Calculated Poisson's ratio and elastic constant C12 of crystals of space group I4/mmm

We calculated the Poisson's ratio and elastic constant C12 of 15 crystals of space group I4/mmm with PET-OMAD-S in UPET. The results are collected in the table.

| crystal | Poisson's ratio | C12 (GPa) |
|---|---|---|
| Ti2MoCN2 | 0.25 | 238.09 |
| TiW2 | 0.36 | 168.14 |
| ZrPd2 | 0.37 | 158.17 |
| Ta3NbC4 | 0.29 | 133.02 |
| Nb2Mo | 0.36 | 129.43 |
| NbAl3 | 0.20 | 104.88 |
| Ba3In2O5F2 | 0.33 | 84.94 |
| Cd4CCl4 | 0.41 | 83.25 |
| Hf2Au | 0.35 | 79.42 |
| Mg2HgO3 | 0.34 | 77.41 |
| CaRu2As2 | 0.27 | 71.79 |
| AlAg8 | 0.35 | 71.29 |
| LuCu2Si2 | 0.29 | 61.09 |
| CaFe2As2 | 0.23 | 57.98 |
| Mg2Sb | 0.34 | 21.98 |

Of the crystals listed, Cd4CCl4 has the highest Poisson's ratio (0.41) and NbAl3 the lowest (0.20). A plot of the Poisson's ratio against the elastic constant C12 would show no clear trend for this set.